In the following table, 9 crystals of three elements are compared by their elastic constant C12 and Debye temperature. These values come from calculations with PET-OMat-S in UPET. The mean atomic mass is included for comparison. It is found from the formula rather than from the calculations.

```
crystal   structure  C12 (GPa)  elastic Debye temperature (K)  mean atomic mass (u)
MgCdTe2        P3m1       28.9                            169                  98.0
ScIn2N3       P-3m1      107.6                            528                  52.8
Ta2NbGe3      P-3m1       92.3                            257                 112.1
ZrNiSi4        R-3m       97.1                            490                  43.7
NiPtRu2       P-6m2      199.2                            376                 114.0
Pb4Te3Se     P4/mmm       38.6                            156                 161.3
Zr2NiPt      P4/mmm      138.2                            157                 109.1
GaInN2         R-3m      165.6                            433                  53.1
InB3P4        P-4m2       47.4                            564                  33.9
```

The highest elastic constant C12 is found for NiPtRu2 and the lowest for MgCdTe2, with values of 199.2 GPa and 28.9 GPa. In this table, there is no clear relation between the elastic constant C12 and the Debye temperature. For the crystals that contain nickel, 3 in total, the mean elastic constant C12 is 144.8 GPa. For the rest it is 80.1 GPa.